Band gap, density, lattice parameter b and volume per atom for a set of crystals of space group C2/m that contain selenium

For 8 crystals of space group C2/m that contain selenium I computed the band gap, density, lattice parameter b and volume per atom with r2SCAN+D4 in VASP, and the results are collected in the table below.

```
crystal,band gap (eV),density (g/cm³),b (Å),volume per atom (Å³)
Se,0.000,5.82,3.7915,22.53
Bi2Sb2Te3Se3,0.218,6.83,4.2250,31.16
As2Se3,0.789,5.30,3.7330,24.25
GaSe,1.108,4.84,3.7728,25.52
Ga2Se2S3,1.353,4.10,3.6249,22.80
InSe,1.398,5.91,4.1043,27.24
Ga2Se5,1.411,5.06,3.7847,25.03
AlSe,1.560,3.31,3.7546,26.58
```

Crystals with a larger lattice parameter b tend to have a higher density as well, though the trend is not strict. The trend breaks for GaSe relative to As2Se3, where a larger lattice parameter b (3.7728 Å rather than 3.7330 Å) comes with a density that is lower, namely 4.84 g/cm³ rather than 5.30 g/cm³. Looking at the lattice parameter b, the extremes are Bi2Sb2Te3Se3 at 4.2250 Å and Ga2Se2S3 at 3.6249 Å. Splitting the table, the 3 crystals that contain gallium come to a mean lattice parameter b of 3.7275 Å, and the others to 3.9217 Å.